For 9 crystals of space group I-4, we calculated the band gap, volume per atom and effective hole mass with SCAN+rVV10, using VASP. The results are collected in the table. The mean atomic mass in the table is not a result of the calculations. It follows directly from the chemical formula.

\begin{tabular}{lrrrr}
\hline
crystal & band gap (eV) & mean atomic mass (u) & volume per atom (Å³) & hole mass (mₑ) \\
\hline
AlGaTe5 & 1.387 & 105.0 & 31.57 & 0.43 \\
InAg2BSe4 & 0.879 & 82.2 & 23.00 & 0.65 \\
CuAu2PS4 & 0.557 & 77.1 & 18.98 & 0.69 \\
InB4Sb4P & 0.864 & 67.6 & 18.88 & 0.23 \\
Mg2GeSnAs4 & 0.969 & 67.5 & 25.93 & 0.19 \\
CuAg2PS4 & 1.556 & 54.8 & 19.42 & 0.86 \\
Zn2SiSnP4 & 1.397 & 50.2 & 20.42 & 0.25 \\
Mg2GeSnP4 & 1.832 & 45.5 & 23.24 & 0.33 \\
Li2CuPS4 & 2.459 & 29.6 & 18.20 & 1.34 \\
\hline
\end{tabular}

The band gap ranges from 0.557 eV for CuAu2PS4 to 2.459 eV for Li2CuPS4. The band gap and the mean atomic mass tend to move in opposite directions in this table, although not every pair of crystals follows the pattern. One exception is AlGaTe5, whose band gap of 1.387 eV is larger than the 0.864 eV of InB4Sb4P, whilst its mean atomic mass, 105.0 u, is higher than 67.6 u. A close band gap does not mean a close mean atomic mass. For AlGaTe5, the band gap is 1.387 eV and the mean atomic mass 105.0 u, for Zn2SiSnP4 the band gap is 1.397 eV and the mean atomic mass 50.2 u.